## Calculated Poisson's ratio, Young's modulus and minimum optical phonon frequency of crystals that contain titanium

Below are 10 crystals that contain titanium with their Poisson's ratio, Young's modulus and minimum optical phonon frequency. All values are calculated, with MACE-MPA-0 in MACE.

<table>
<tr><th>crystal</th><th>Poisson's ratio</th><th>Young's modulus (GPa)</th><th>min. optical phonon at Γ (cm⁻¹)</th></tr>
<tr><td>SrCaTi2O6 (Fm-3m)</td><td>0.2520</td><td>265</td><td>-162.19</td></tr>
<tr><td>Hf2Ti2NbC5 (Imm2)</td><td>0.2108</td><td>458</td><td>131.89</td></tr>
<tr><td>HfTiS4 (Cmmm)</td><td>0.3450</td><td>78</td><td>64.13</td></tr>
<tr><td>Ti4VCN4 (Immm)</td><td>0.2227</td><td>459</td><td>161.08</td></tr>
<tr><td>Sr2TiIrO6 (P4/mmm)</td><td>0.3102</td><td>195</td><td>-81.95</td></tr>
<tr><td>Ti5NbN6 (C2/m)</td><td>0.2550</td><td>376</td><td>126.27</td></tr>
<tr><td>ZrTiVN3 (P3m1)</td><td>0.2943</td><td>303</td><td>111.59</td></tr>
<tr><td>Ba2TiPbO6 (Amm2)</td><td>0.2592</td><td>122</td><td>67.65</td></tr>
<tr><td>TiTaB2 (P4/mmm)</td><td>0.2452</td><td>362</td><td>167.38</td></tr>
<tr><td>TiNbO4 (Pnc2)</td><td>0.3721</td><td>138</td><td>38.25</td></tr>
</table>

No crystal here has a Poisson's ratio above that of TiNbO4 (0.3721) or below that of Hf2Ti2NbC5 (0.2108). The Poisson's ratio and the Young's modulus tend to move in opposite directions, with some exceptions.

One deviation concerns Sr2TiIrO6 and Ba2TiPbO6: with 0.3102 against 0.2592, Sr2TiIrO6 has the higher Poisson's ratio, yet its Young's modulus, 195 GPa, is higher than the 122 GPa of Ba2TiPbO6. I would point to Ti5NbN6 and Ba2TiPbO6, whose Poisson's ratio is 0.2550 and 0.2592, nearly the same, while the Young's modulus is 376 GPa for Ti5NbN6 and 122 GPa for Ba2TiPbO6.

In the phonon table, negative frequencies stand for imaginary ones. An imaginary frequency means that the structure is not stable in this form. Calculations of this kind do not show whether all of these crystals can be made, and some of them exist only on paper.